## Crystals that contain hafnium: density, effective electron mass and minimum direct gap

Calculations with LDA in the unnamed code give the density, effective electron mass and minimum direct gap of 7 crystals that contain hafnium, collected in the table below.

```json
[
  {"crystal": "Zr3HfO8", "structure": "P-4m2", "density (g/cm³)": 7.5, "electron mass (mₑ)": 0.780, "minimum direct gap (eV)": 4.097},
  {"crystal": "ZrHfO4", "structure": "P-4m2", "density (g/cm³)": 8.6, "electron mass (mₑ)": 0.771, "minimum direct gap (eV)": 4.314},
  {"crystal": "HfTl4SnF12", "structure": "P-3m1", "density (g/cm³)": 7.9, "electron mass (mₑ)": 0.689, "minimum direct gap (eV)": 4.135},
  {"crystal": "Sr2ZrHfO6", "structure": "I4/m", "density (g/cm³)": 6.8, "electron mass (mₑ)": 0.674, "minimum direct gap (eV)": 3.888},
  {"crystal": "BaCaHf2O6", "structure": "I4mm", "density (g/cm³)": 7.6, "electron mass (mₑ)": 0.560, "minimum direct gap (eV)": 3.646},
  {"crystal": "Ca2HfSnO6", "structure": "C2/m", "density (g/cm³)": 6.4, "electron mass (mₑ)": 0.534, "minimum direct gap (eV)": 4.160},
  {"crystal": "Zr3HfS8", "structure": "P-4m2", "density (g/cm³)": 5.0, "electron mass (mₑ)": 0.220, "minimum direct gap (eV)": 0.668}
]
```

Looking at density alone, ZrHfO4 leads with 8.6 g/cm³, and Zr3HfS8 trails with 5.0 g/cm³. By and large, the larger the effective electron mass, the higher the density. Not every pair fits. With an effective electron mass of 0.780 mₑ, Zr3HfO8 is ahead of HfTl4SnF12 at 0.689 mₑ, but its density of 7.5 g/cm³ is lower than the 7.9 g/cm³ of HfTl4SnF12.